With PBE in VASP, the c-axis product of resistivity and mean free path and lattice parameter a were calculated for 16 crystals of space group I-4m2, and the table collects the results. Whether every one of these crystals can be made is not settled by such calculations. Some exist only on paper.

| crystal | c-axis product of resistivity and mean free path (×10⁻¹⁶ Ω m²) | a (Å) |
|---|---|---|
| FeCoNi2 | 6.832 | 3.5709 |
| FeCoPd2 | 7.578 | 3.7962 |
| ZrNiPtSi2 | 7.941 | 3.8619 |
| NbNiRuSi2 | 8.029 | 3.7227 |
| FeCoPt2 | 8.170 | 3.7960 |
| TiNiRuSi2 | 8.187 | 3.7685 |
| HfNiRuSi2 | 8.904 | 3.8243 |
| ZrPdRuSi2 | 8.934 | 3.9521 |
| TiPtRuSi2 | 9.130 | 3.9451 |
| ZrPtRuSi2 | 9.479 | 3.9762 |
| HfPtRuSi2 | 9.702 | 3.9685 |
| ZrCoRuSi2 | 9.754 | 3.9013 |
| ZrNiMoSi2 | 11.724 | 3.8132 |
| TiSiN | 13.090 | 4.4352 |
| TiMoN | 17.080 | 4.2464 |
| TiAlN | 27.174 | 4.2118 |

As a tendency, crystals whose lattice parameter a is larger also have a larger c-axis product of resistivity and mean free path. The tendency does not hold for ZrPdRuSi2 and ZrNiMoSi2: the lattice parameter a of ZrPdRuSi2 is larger (3.9521 Å against 3.8132 Å), but its c-axis product of resistivity and mean free path, 8.934 ×10⁻¹⁶ Ω m², is smaller than that of ZrNiMoSi2, 11.724 ×10⁻¹⁶ Ω m². The comparison of ZrNiPtSi2 with TiNiRuSi2 runs counter to the tendency as well: a larger lattice parameter a, 3.8619 Å as opposed to 3.7685 Å, goes with a c-axis product of resistivity and mean free path that is smaller, 7.941 ×10⁻¹⁶ Ω m² as opposed to 8.187 ×10⁻¹⁶ Ω m². In the series FeCoNi2 6.832 ×10⁻¹⁶ Ω m², FeCoPd2 7.578 ×10⁻¹⁶ Ω m², FeCoPt2 8.170 ×10⁻¹⁶ Ω m², one element descends its group and the c-axis product of resistivity and mean free path grows steadily. Averaged over the 3 crystals that contain nitrogen, the c-axis product of resistivity and mean free path is 19.115 ×10⁻¹⁶ Ω m², against 8.797 ×10⁻¹⁶ Ω m² for the rest.